## Calculated maximum gap near the Fermi level and change in volume per atom of point defects in crystals that contain zinc

Listed: maximum gap near the Fermi level and change in volume per atom of 12 point defects in crystals that contain zinc, computed with r2SCAN in GPAW 26.7.0.

| crystal | crystal structure | defect | max. gap near the Fermi level (eV) | change in volume (%) |
|---|---|---|---|---|
| MgZnCd2O4 | Pm | Y-doped, cell of 32 atoms | 0.9 | 2.9 |
| Mg3ZnO4 | Pmm2 | 16.7% Li, +0.75% biaxial strain in the (010) plane | 3.0 | -1.7 |
| Zn5CdSe3S3 | P3m1 | 20% Ga | 0.3 | 3.7 |
| CdZnS2 | P-4m2 | Au-doped, cell of 32 atoms | 1.5 | -0.8 |
| ZnCdO2 | P3m1 | 25% Mg | 0.6 | 0.2 |
| Zn4TeSe3 | P-43m | S-doped, cell of 32 atoms | 1.7 | -2.4 |
| Zn5HgSe6 | Pm | 8.33% Cl | 0.9 | 2.4 |
| ZnTe | zinc blende | Ga-doped, cell of 32 atoms | 1.4 | 1.4 |
| MgZn3S4 | P3m1 | 25% As | 1.0 | 2.8 |
| MgZnCd2Se4 | Amm2 | Na-doped, cell of 32 atoms | 1.5 | 1.1 |
| ZnGeP2 | I-42d | 25% Au | 1.0 | 1.1 |
| Zn5Cd3S8 | P3m1 | 12.5% Cl | 0.8 | 4.1 |

A larger maximum gap near the Fermi level mostly goes with a smaller change in volume per atom here. Against this trend, the change in volume per atom of MgZn3S4 with 25% As (2.8 %) is larger than that of ZnCdO2 with 25% Mg (0.2 %), even though the maximum gap near the Fermi level of MgZn3S4 with 25% As (1.0 eV) is larger than that of ZnCdO2 with 25% Mg (0.6 eV).

Averaged over the 4 crystals that contain sulfur, the change in volume per atom is 2.4 %. Over the remaining crystals it is 0.6 %. The change in volume per atom ranges from -2.4 % for S-doped Zn4TeSe3 to 4.1 % for Zn5Cd3S8 with 12.5% Cl.